Calculated formation energy and Young's modulus for crystals that contain sodium

Below you'll find formation energy and Young's modulus for 20 crystals that contain sodium. These are calculated values. I used UPET with PET-OMAD-S.

```
crystal	formation energy (eV/atom)	Young's modulus (GPa)
NaC8 (Fddd)	-0.03	218.03
KNaPdH4 (I-4m2)	-0.27	22.37
NaLi3H4 (Pm-3m)	-0.33	56.38
NaAg2SbS4 (I-42m)	-0.33	22.68
KNa5Sb2 (P3m1)	-0.42	27.44
Na3LiH8N4 (C2)	-0.44	14.89
Na3Li3Sb2 (P-6m2)	-0.48	30.65
NaAsSe2 (R3m)	-0.50	50.64
K3NaIn4Te8 (P422)	-0.64	25.72
NaGaSe2 (R-3m)	-0.73	61.96
Na2Mg3Te4 (P-43m)	-0.78	16.67
Na2HgSI (P4/mmm)	-0.82	26.97
Na2MgSnSe3S (Cm)	-0.86	16.18
Na3SbS3 (R3c)	-0.88	39.94
NaLi3Te2 (Pn-3m)	-0.95	26.58
Na7LiSe4 (P-43m)	-1.05	35.28
Na8SeS3 (Pm-3m)	-1.06	39.89
Na2CaYCuS4 (P-42m)	-1.21	41.00
NaLiSc2Se4 (P4/mmm)	-1.46	93.90
Na4TlBrCl4 (R-3m)	-1.62	32.09
```

NaC8 has the highest formation energy, at -0.03 eV/atom. Na4TlBrCl4 has the lowest, at -1.62 eV/atom. Sorting by formation energy doesn't put the Young's moduli in any clear order.